The table covers 9 crystals of two elements. Its columns give the minimum direct gaps, as calculated with SCAN in GPAW 26.7.0. All structures were first relaxed with PBEsol. The values were then calculated on these structures. The mean atomic mass comes from the formula alone, not from the calculations.

```
crystal          mean atomic mass (u)  minimum direct gap (eV)
SiSn (P6_3mc)                   73.40                      0.6
ZrS2 (P4_2/nmc)                 51.78                      1.3
InSe (Pnnm)                     96.90                      1.4
InS (Pnnm)                      73.44                      1.9
SnO2 (P3_121)                   50.24                      2.3
SiC (P6_3mc)                    20.05                      3.8
GeO2 (P3_121)                   34.88                      4.1
SiO2 (I-42d)                    20.03                      6.4
SiO2 (P3_121)                   20.03                      6.7
```

The minimum direct gap of SiO2 (P3_121) is 6.7 eV. This is the largest value in the table. The minimum direct gap of SiSn is the smallest, at 0.6 eV. Crystals with a higher mean atomic mass mostly have a smaller minimum direct gap. InSe and SiSn are an exception. InSe has the higher mean atomic mass (96.90 u against 73.40 u). Yet its minimum direct gap is larger, at 1.4 eV against 0.6 eV.